For 9 crystals of three elements, the table reports the band gaps as calculated with LAK in VASP 6.6.1. The geometries rest on a prior relaxation with HSE06, a different method from the one used for the values. The formula gives the mean atomic mass directly. It is not an outcome of the calculations.

```
crystal   structure  mean atomic mass (u)  band gap (eV)
Sc2InN3        C2/c                  41.1           1.97
LiNbSe3         R3c                  67.4           1.03
AlBN2           R3m                  16.5           4.19
CuBiS2        I-42d                  84.2           0.71
SnPbO3       I4/mcm                  74.8           2.70
ZrSnO4       I4_1md                  45.7           3.38
Cd4Te3Se         Cm                 113.9           1.11
ScCuS2        I-42d                  43.2           1.38
Ga2In3P5      I-4m2                  63.9           1.85
```

In most pairs of crystals, the one with the larger band gap has the lower mean atomic mass. Against the trend, the mean atomic mass of SnPbO3 is higher than that of ScCuS2, 74.8 u against 43.2 u, although its band gap is larger, 2.70 eV against 1.38 eV. No crystal here exceeds AlBN2 in band gap (4.19 eV), and none falls below CuBiS2 (0.71 eV).